**Table of change in volume per atom and distance to the site's neighbours for point defects in crystals that contain indium**

This table holds calculated change in volume per atom and distance to the site's neighbours for 10 point defects in crystals that contain indium. The method is PBEsol, the program VASP 6.6.1.

```
crystal	crystal structure	defect	change in volume (%)	mean distance to neighbours (Å)
InBSbN	P3m1	25% Si, −1.2% biaxial strain in the (0001) plane	4.03	1.946
Sc3InN4	I4/mmm	25% C	2.48	2.292
In5As2P3	Cm	11.1% Sn	1.97	2.729
GaInSb2	R3m	Sn-doped, −1.5% biaxial strain in the (0001) plane, cell of 28 atoms	1.15	2.851
Al2In3As5	Imm2	Sn-doped, cell of 30 atoms	1.07	2.666
AlGaInSb3	Cm	Sn-doped, cell of 24 atoms	0.97	2.865
AlIn3AsN3	Pm	16.7% Sn, +2.4% biaxial strain in the (100) plane	0.55	2.171
ZnIn2S4	I4_1/amd	Li-doped, cell of 28 atoms	0.46	2.415
In6As3P2N	P3m1	16.7% Ge	-0.11	2.649
InCuSe2	I-42d	P-doped, cell of 32 atoms	-1.07	2.357
```

Here the change in volume per atom says little about the distance to the site's neighbours. The 3 crystals that contain antimony have a mean change in volume per atom of 2.05 %, the others one of 0.76 %. The largest change in volume per atom in the table belongs to InBSbN with 25% Si, 4.03 %, the smallest to P-doped InCuSe2, -1.07 %.